### Minimum direct gaps across a set of crystals of space group Pm

In the following table, 10 crystals of space group Pm are compared by their minimum direct gaps. These values come from calculations with revPBE in SIESTA 5.4.2. Before these calculations, the crystal structures were relaxed with PBE, which is another method. The mean atomic mass does not come from the calculations, since it is fixed by the chemical formula.

\begin{tabular}{lrr}
\hline
crystal & mean atomic mass (u) & minimum direct gap (eV) \\
\hline
ZrHfTi2O8 & 41 & 2.1 \\
TaNbV2O10 & 38 & 1.8 \\
BaTiSO2 & 50 & 1.8 \\
ScAlGa2N4 & 33 & 2.7 \\
Si2GeSn3N8 & 43 & 1.1 \\
Si2GeN4 & 26 & 3.8 \\
KNaTe2H2 & 53 & 2.3 \\
KNaH2Se2 & 37 & 2.5 \\
Al3InSb4 & 85 & 0.8 \\
KNaH2S2 & 21 & 3.1 \\
\hline
\end{tabular}

When the crystals are compared, those with a higher mean atomic mass usually show a smaller minimum direct gap, though there may be exceptions. KNaTe2H2 departs from this tendency: its mean atomic mass is higher than that of TaNbV2O10 (53 u against 38 u), yet its minimum direct gap is larger (2.3 eV against 1.8 eV). Si2GeN4 has the largest minimum direct gap in the table (3.8 eV), while the smallest minimum direct gap belongs to Al3InSb4 (0.8 eV).